Mean nearest-neighbour distance, longitudinal speed of sound, density and Young's modulus of crystals that contain iron

The table lists the mean nearest-neighbour distance, longitudinal speed of sound, density and Young's modulus of 10 crystals that contain iron, calculated with CHGNet 0.3.0 in the chgnet package.

```
crystal	structure	mean nearest-neighbour distance (Å)	longitudinal speed of sound (km/s)	density (g/cm³)	Young's modulus (GPa)
FeNi	P4/mmm	2.486	4.1	8.5	79.0
CaFeBrO2	C2/m	2.244	4.3	3.9	45.8
Ba2TaFeO6	P4/mmm	2.169	5.4	7.3	167.7
FeCuSO	P3m1	2.075	4.2	4.6	13.9
Ba4FeNiO8	Pc	2.061	3.5	5.3	42.2
LuCrFeO4	R3m	2.049	5.1	6.5	83.1
MnIn2FeO6	P-6m2	2.029	5.9	5.9	132.2
FeF2	rutile	2.019	4.7	4.1	50.0
CrFe3O6	R3	1.991	6.5	5.0	144.1
ZnFeNiO4	Imma	1.972	5.2	5.4	94.3
```

Where the Young's modulus is higher, the longitudinal speed of sound is mostly higher too. For FeNi and CaFeBrO2 the order is different: FeNi has the higher Young's modulus (79.0 GPa versus 45.8 GPa), while its longitudinal speed of sound (4.1 km/s) is lower than that of CaFeBrO2 (4.3 km/s). Ba2TaFeO6 has the highest Young's modulus (167.7 GPa), while FeCuSO has the lowest Young's modulus (13.9 GPa).